Using LDA in SIESTA, we calculated the formation energy and density of states near the Fermi level of 9 crystals that contain platinum, which the table below summarizes. The column of mean atomic mass is determined by the formula, not by the calculations. Calculations of this kind do not show whether all of these crystals can be made, and some exist only on paper.

\begin{tabular}{lrrr}
\hline
crystal & formation energy (eV/atom) & DOS within 0.2 eV of the Fermi level (states/eV per atom) & mean atomic mass (u) \\
\hline
Co2PdPtSi4 (Pm) & -0.68 & 0.27 & 66 \\
NiPtSi2 (Pmn2\_1) & -0.64 & 0.27 & 77 \\
PdPtS2 (C2/m) & -0.41 & 0.53 & 91 \\
AgPt (WC type) & -0.03 & 0.38 & 151 \\
Pt3IrSi4 (Pm) & -0.75 & 0.23 & 111 \\
Ni2PdPt (R3m) & 0.06 & 1.60 & 105 \\
NiPtS2 (R3m) & -0.45 & 0.57 & 79 \\
AgPt2IrMo4 (Pmm2) & -0.14 & 0.68 & 134 \\
MnFePdPt (Pmm2) & -0.03 & 1.08 & 103 \\
\hline
\end{tabular}

Values of the density of states near the Fermi level lie between 0.23 states/eV per atom, for Pt3IrSi4, and 1.60 states/eV per atom, for Ni2PdPt. Crystals with a higher formation energy tend to have a higher density of states near the Fermi level as well. The trend does not hold for AgPt and NiPtS2. Although the formation energy of AgPt is higher (−0.03 eV/atom compared with −0.45 eV/atom), its density of states near the Fermi level is lower, at 0.38 states/eV per atom against 0.57 states/eV per atom. For the 3 crystals that contain silicon, the mean density of states near the Fermi level is 0.26 states/eV per atom. The remaining crystals average 0.81 states/eV per atom.